The net spin moment per atom, density of states near the Fermi level and degree of spin polarisation near the Fermi level given here for 15 crystals of four elements were obtained by calculation, with r2SCAN as the method and the unnamed code as the code. Before these calculations, the crystal structures had been relaxed with a different method, PBE. No calculation is needed for the mean atomic mass, since it follows from the formula alone. It should be kept in mind that these results do not show whether the crystals can all be made, as some are purely theoretical.

| crystal | net moment per atom (μB) | mean atomic mass (u) | DOS within 0.2 eV of the Fermi level (states/eV per atom) | degree of spin polarisation (%) |
|---|---|---|---|---|
| GdPdRuSi2 (I-4m2) | 1.4 | 84.18 | 0.41 | 0 |
| Mn2Co4HgGe (R-3m) | 1.4 | 77.35 | 0.64 | 21 |
| CrCd2FePt2 (R3m) | 1.3 | 120.47 | 0.55 | 2 |
| Mn3Ni3GeP2 (P-6) | 1.1 | 52.83 | 0.49 | 3 |
| Mn2HgIr4Ge (R-3m) | 1.1 | 144.00 | 0.49 | 68 |
| BaHfFe2O6 (P4/mmm) | 0.8 | 52.35 | 0.43 | 62 |
| ErTlTeSe (R3m) | 0.7 | 144.55 | 0.20 | 67 |
| FeNiPd2O4 (C2/m) | 0.7 | 48.92 | 0.47 | 47 |
| GaTlCo4Re2 (R-3m) | 0.7 | 110.28 | 0.93 | 38 |
| MnGaInO4 (R3m) | 0.7 | 43.35 | 0.06 | 75 |
| GaInFeO4 (R3m) | 0.6 | 43.48 | 0.26 | 88 |
| La2CoSnO6 (Fm-3m) | 0.3 | 55.15 | 0.60 | 100 |
| Sr2RuSnO6 (P4/mmm) | 0.2 | 49.10 | 0.20 | 90 |
| Ba2VSbO6 (P4/mmm) | 0.1 | 54.34 | 0.25 | 81 |
| Mg2ZnCuO4 (Amm2) | 0.1 | 30.19 | 0.45 | 100 |

The two properties tend to move in opposite directions: where the degree of spin polarisation near the Fermi level is higher, the net spin moment per atom is usually smaller. The tendency does not hold for Mn2HgIr4Ge and GaTlCo4Re2. Here the crystal with the higher degree of spin polarisation near the Fermi level is Mn2HgIr4Ge (68 % against 38 %), but the net spin moment per atom of Mn2HgIr4Ge (1.1 μB) is larger than that of GaTlCo4Re2 (0.7 μB). For the 8 entries that contain oxygen, the degree of spin polarisation near the Fermi level averages 80 %, compared with 28 % for all other entries.